In the table that follows, 7 crystals of space group R3m are listed together with their band gaps. These values were not measured but calculated, with rSCAN in GPAW 26.7.0. The calculations started from structures that had already been relaxed with PBEsol. The column with the mean atomic mass did not come from the calculations but from the formulas.

| crystal | mean atomic mass (u) | band gap (eV) |
|---|---|---|
| MgSnSeC | 58.5 | 0.00 |
| Al3AsS3 | 36.0 | 0.00 |
| GeTe | 100.1 | 0.43 |
| CsGeI3 | 117.2 | 0.46 |
| CsGeBr3 | 89.1 | 0.65 |
| CsGeCl3 | 62.4 | 1.31 |
| Ga2O3 | 37.5 | 2.52 |

The series CsGeCl3 1.31 eV, CsGeBr3 0.65 eV, CsGeI3 0.46 eV showed a steady fall of the band gap as one element was replaced by the next one down its group. The values of the band gap were scattered without a clear pattern when set against the mean atomic mass.